A table of Young's modulus, maximum zone-centre phonon frequency without LO shift and density for crystals of three elements

The table below lists the Young's modulus, maximum zone-centre phonon frequency without LO shift and density of 9 crystals of three elements, and every value in it was calculated with MACE-MPA-0 in MACE 0.3.16.

| crystal | structure | Young's modulus (GPa) | max. phonon at Γ, no LO shift (cm⁻¹) | density (g/cm³) |
|---|---|---|---|---|
| Mg4As2Te | P4/mmm | 49.79 | 298 | 3.5 |
| Si5Ge5Sn2 | Pm | 87.81 | 379 | 4.3 |
| CsHgCl3 | cubic perovskite | 29.87 | 187 | 4.6 |
| CrFeO3 | R3c | 173.39 | 537 | 4.9 |
| Si5GePb2 | Cm | 42.67 | 367 | 5.2 |
| Al4CuRh | C2/m | 126.82 | 370 | 5.3 |
| NiIr4Si10 | I4/m | 96.59 | 360 | 8.1 |
| Al2CoPt | P4/mmm | 184.81 | 325 | 9.7 |
| FeCo2Pt3 | P4/mmm | 268.88 | 236 | 15.3 |

The density and the Young's modulus generally go up together here: where the density is higher, the Young's modulus is usually higher too. We should not expect the rule to hold for every pair. For CsHgCl3 and Mg4As2Te, the density values are 4.6 g/cm³ and 3.5 g/cm³, so CsHgCl3 has the higher one, but the Young's modulus values are 29.87 GPa and 49.79 GPa, and the Young's modulus of CsHgCl3 is lower. A second exception comes from Si5GePb2 and Si5Ge5Sn2. Of the two, Si5GePb2 has the higher density, 5.2 g/cm³ against 4.3 g/cm³, yet its Young's modulus of 42.67 GPa is lower than the 87.81 GPa of Si5Ge5Sn2. Of all the crystals listed, FeCo2Pt3 has the highest density (15.3 g/cm³) and Mg4As2Te the lowest (3.5 g/cm³).